Each of the 11 point defects in crystals that contain molybdenum in the table has its distance to the site's neighbours and change in volume per atom listed, as calculated with SevenNet-l3i5 in SevenNet.

```
crystal    crystal structure                      defect  mean distance to neighbours (Å)  change in volume (%)
Zn3MoN4               Pmn2_1   C-doped, cell of 32 atoms                            2.026                  0.71
CrMoC2              P6_3/mmc   V-doped, cell of 32 atoms                            2.143                 -1.18
Cr2WMoN4                P3m1  Ti-doped, cell of 32 atoms                            2.207                 -0.32
NbMoCN                  P3m1   B-doped, cell of 36 atoms                            2.246                  0.04
Re3MoO12              P4/mmm  Cl-doped, cell of 32 atoms                            2.347                 -0.07
TaMoCN                  P3m1  Bi-doped, cell of 32 atoms                            2.450                  3.02
Co3Mo               P6_3/mmc   W-doped, cell of 24 atoms                            2.549                  0.16
ScTaMo4                F-43m                       25% W                            2.676                  0.78
ReMoTe2S2               Imm2                      25% As                            2.706                 -1.79
W3Mo4                    R3m  Ta-doped, cell of 28 atoms                            2.773                  0.19
W5Mo2                 I4/mmm                      10% Nb                            2.784                  0.31
```

No crystal here exceeds the change in volume per atom of Bi-doped TaMoCN, which is 3.02 %, and none falls below that of ReMoTe2S2 with 25% As, which is -1.79 %. Knowing the distance to the site's neighbours of a crystal in this table tells little about its change in volume per atom. ScTaMo4 with 25% W and ReMoTe2S2 with 25% As have nearly the same distance to the site's neighbours (2.676 Å and 2.706 Å) but clearly different changes in volume per atom: 0.78 % and -1.79 %. Averaged over the 4 crystals that contain nitrogen, the change in volume per atom is 0.86 %, against -0.23 % for the rest.